The values in the table were not taken from experiment but calculated with r2SCAN in VASP 6.6.1: they gave the density and volume per atom of 8 crystals that contain hafnium.

| crystal | structure | density (g/cm³) | volume per atom (Å³) |
|---|---|---|---|
| Zr2Hf5N7 | C2/m | 11.9 | 11.658 |
| HfTaN2 | P3m1 | 11.6 | 13.837 |
| HfTaNb2C4 | R3m | 10.7 | 11.486 |
| HfTiTaO6 | Imm2 | 9.1 | 10.152 |
| HfTi3N4 | I4/mmm | 7.8 | 10.109 |
| Hf2SiSnO8 | I-4m2 | 7.4 | 11.852 |
| MgHfTiO5 | Amm2 | 5.6 | 12.252 |
| BaHfN2O8 | P-3m1 | 4.9 | 13.343 |

We found no clear connection between volume per atom and density among these crystals. For each crystal, the density is the mean atomic mass over the volume per atom. In units of u and Å³, this ratio times 1.6605 gives the density in g/cm³.

We split the table into the 3 crystals that contain titanium and the others. The mean volume per atom was 10.838 Å³ for the first group and 12.435 Å³ for the second. At one end of the range stood HfTaN2, with a volume per atom of 13.837 Å³, the largest volume per atom in the table. At the other end stood HfTi3N4, with 10.109 Å³.